Exercise: volume per atom and elastic constant C33 for crystals of space group P-6m2

Below are 18 crystals of space group P-6m2. For each one the volume per atom and elastic constant C33 were calculated with PET-OMat-S, using UPET.

| crystal | volume per atom (Å³) | C33 (GPa) |
|---|---|---|
| Ni7Sn4 | 14.788 | 238.6 |
| Nb4VN5 | 10.645 | 726.5 |
| NbCrAlC | 13.133 | 261.2 |
| TaV5N6 | 9.040 | 835.0 |
| TiMoCS | 12.585 | 313.0 |
| TiMo3N4 | 9.987 | 682.8 |
| NiCuSn2 | 18.301 | 132.9 |
| MgMn6AlGa2As3 | 14.342 | 225.1 |
| VAlHN2 | 8.992 | 656.4 |
| ZrNbC2 | 12.646 | 527.7 |
| Li6CS | 12.293 | 99.0 |
| AlInCo2Cu2 | 13.469 | 244.8 |
| CuAgSn2 | 21.748 | 92.3 |
| NbMnFe4 | 12.399 | 224.0 |
| Ga2Ag3Au3 | 17.620 | 98.0 |
| Fe7Si4 | 11.841 | 240.2 |
| LiMgCo12P8 | 11.281 | 284.6 |
| ZrTa4N5 | 11.188 | 703.8 |

- Of all the crystals, CuAgSn2 has the largest volume per atom. It is 21.748 Å³. At the other end stands VAlHN2, with 8.992 Å³.
- Crystals with a higher elastic constant C33 mostly have a smaller volume per atom.
- The trend fails for AlInCo2Cu2 and Li6CS. Their elastic constant C33 values are 244.8 GPa and 99.0 GPa. Their volume per atom values are 13.469 Å³ and 12.293 Å³. The volume per atom of AlInCo2Cu2 is larger, although its elastic constant C33 is higher.
- Likewise, ZrNbC2 does not follow the trend when set beside Fe7Si4. It has a higher elastic constant C33 (527.7 GPa against 240.2 GPa). Yet its volume per atom is larger (12.646 Å³ against 11.841 Å³).
- A similar elastic constant C33 does not mean a similar volume per atom. Li6CS and Ga2Ag3Au3 show this. Their elastic constant C33 values are 99.0 GPa and 98.0 GPa. Their volume per atom values are 12.293 Å³ and 17.620 Å³.
- 3 crystals in the table contain tin. Their mean volume per atom is 18.279 Å³. The other crystals have a mean volume per atom of 12.097 Å³.